Results for aluminium-doped crystals, substitution energy and change in volume per atom

The table below lists substitution energy and change in volume per atom for 13 aluminium-doped crystals, all calculated with PET-OMAD-S in UPET 0.3.1.

<table>
<tr><th>crystal</th><th>crystal structure</th><th>defect</th><th>substitution energy (eV)</th><th>change in volume (%)</th></tr>
<tr><td>Si6GeC3</td><td>Cm</td><td>Al-doped, cell of 30 atoms</td><td>1.24</td><td>5.56</td></tr>
<tr><td>SiGe</td><td>Pm</td><td>Al-doped, cell of 32 atoms</td><td>0.28</td><td>0.69</td></tr>
<tr><td>ZnCdSe2</td><td>P-4m2</td><td>Al-doped, cell of 32 atoms</td><td>-0.08</td><td>0.68</td></tr>
<tr><td>Mg2Zn2TeS3</td><td>Amm2</td><td>Al-doped, cell of 32 atoms</td><td>0.17</td><td>0.65</td></tr>
<tr><td>SiSn</td><td>P3m1</td><td>Al-doped, cell of 24 atoms</td><td>-0.17</td><td>0.60</td></tr>
<tr><td>Mo5Si3</td><td>I4/mcm</td><td>Al-doped, cell of 48 atoms</td><td>0.80</td><td>0.35</td></tr>
<tr><td>WSi2</td><td>Immm</td><td>Al-doped, −0.5% biaxial strain in the (100) plane, cell of 27 atoms</td><td>0.25</td><td>0.28</td></tr>
<tr><td>Ti4Si5Ge3</td><td>C2</td><td>Al-doped, cell of 36 atoms</td><td>0.22</td><td>0.08</td></tr>
<tr><td>ZnPt6Sn</td><td>P4/mmm</td><td>Al-doped, cell of 32 atoms</td><td>-1.51</td><td>0.04</td></tr>
<tr><td>GaIn3N4</td><td>P3m1</td><td>Al-doped, cell of 32 atoms</td><td>-1.56</td><td>-0.48</td></tr>
<tr><td>Si3Sn</td><td>C2/m</td><td>Al-doped, cell of 32 atoms</td><td>-0.13</td><td>-1.27</td></tr>
<tr><td>Au5Sn</td><td>R32</td><td>Al-doped, cell of 24 atoms</td><td>-0.71</td><td>-1.62</td></tr>
<tr><td>ScZr2InN4</td><td>R3m</td><td>Al-doped, cell of 32 atoms</td><td>-2.46</td><td>-2.08</td></tr>
</table>

The largest change in volume per atom in the table belongs to Al-doped Si6GeC3 at 5.56 %, and the smallest to Al-doped ScZr2InN4 at -2.08 %. In general, a larger change in volume per atom comes with a higher substitution energy in this table. Compare Al-doped ZnCdSe2 with Al-doped Mo5Si3: Al-doped ZnCdSe2 has the larger change in volume per atom, 0.68 % against 0.35 %, while its substitution energy of -0.08 eV is lower than the 0.80 eV of Al-doped Mo5Si3. One more exception concerns Al-doped SiSn and Al-doped Ti4Si5Ge3. The change in volume per atom is 0.60 % for Al-doped SiSn and 0.08 % for Al-doped Ti4Si5Ge3, so the change in volume per atom of Al-doped SiSn is larger. Even so, Al-doped SiSn ends up with a substitution energy of -0.17 eV, which is lower than the 0.22 eV of Al-doped Ti4Si5Ge3. For the 3 entries that contain germanium, the mean change in volume per atom comes to 2.11 %. The remaining crystals average -0.29 %.